# Computed density and maximum atomic spin moment of crystals of the CsCl type that contain cobalt

I ran revTPSS calculations in VASP for 6 crystals of the CsCl type that contain cobalt, and the table gives the resulting density and maximum atomic spin moment.

```
crystal  density (g/cm³)  max. spin moment of an atom (μB)
TiCo               6.891                               1.0
CoMo               9.742                               1.6
FeCo               8.612                               2.8
AlCo               6.349                               0.0
CoPt              15.979                               2.0
BeCo               6.671                               0.4
```

The highest density in the table belongs to CoPt (15.979 g/cm³), and the lowest to AlCo (6.349 g/cm³). As a rule, though not without exceptions, a higher density goes together with a larger maximum atomic spin moment in this table. An exception is CoMo: its density (9.742 g/cm³) is higher than that of FeCo (8.612 g/cm³), yet its maximum atomic spin moment (1.6 μB) is smaller than that of FeCo (2.8 μB).